Screening of crystals that contain germanium by formation energy, effective electron mass, band gap and mean nearest-neighbour distance

For this screening we calculated the formation energy, effective electron mass, band gap and mean nearest-neighbour distance of 14 crystals that contain germanium using PBEsol as implemented in VASP 6.6.1, and the results are collected in the table.

| crystal | formation energy (eV/atom) | electron mass (mₑ) | band gap (eV) | mean nearest-neighbour distance (Å) |
|---|---|---|---|---|
| Si7GeC8 (R3m) | -0.1872 | 0.449 | 1.417 | 1.89 |
| Ge2PbTe2Se (P3m1) | -0.2224 | 0.184 | 0.469 | 2.89 |
| Be2GeSnP4 (I-4) | -0.2426 | 0.327 | 0.762 | 2.22 |
| HfSi2Ge3N8 (C2) | -0.6944 | 0.345 | 1.790 | 1.78 |
| BaAg2GeSeS3 (Cm) | -0.7714 | 0.180 | 0.322 | 2.44 |
| Si5GeN8 (F-43m) | -1.0336 | 0.411 | 3.415 | 1.83 |
| Cd2GeSn2O8 (C2/m) | -1.4616 | 0.194 | 0.777 | 2.00 |
| Rb4GeO4 (P-1) | -1.6789 | 0.381 | 2.631 | 2.20 |
| HfGePbO6 (P2) | -1.8131 | 1.301 | 2.077 | 1.84 |
| HfGe2SnO8 (I-4) | -2.2139 | 0.279 | 2.406 | 1.84 |
| CdSi2GeO7 (C2) | -2.2222 | 0.361 | 3.095 | 1.71 |
| ZrGeO4 (P-4m2) | -2.4204 | 0.257 | 1.049 | 1.95 |
| SrAl2Ge2O8 (P-3) | -2.5335 | 0.435 | 3.789 | 1.80 |
| ZrHf2GeO8 (Cmmm) | -3.0846 | 0.684 | 2.421 | 1.98 |

- HfGePbO6 stands out with the largest effective electron mass in the table (1.301 mₑ), and BaAg2GeSeS3 has the smallest effective electron mass (0.180 mₑ).
- As a rule, though not without exceptions, a crystal with a larger band gap in this table also has a larger effective electron mass.
- Not every crystal fits, though. Si5GeN8 has a band gap of 3.415 eV against 2.077 eV for HfGePbO6, but its effective electron mass, at 0.411 mₑ, is smaller than the 1.301 mₑ of HfGePbO6.
- Splitting the table helps here: crystals that contain hafnium (4 of them) average 0.652 mₑ in effective electron mass, the remaining ones 0.318 mₑ.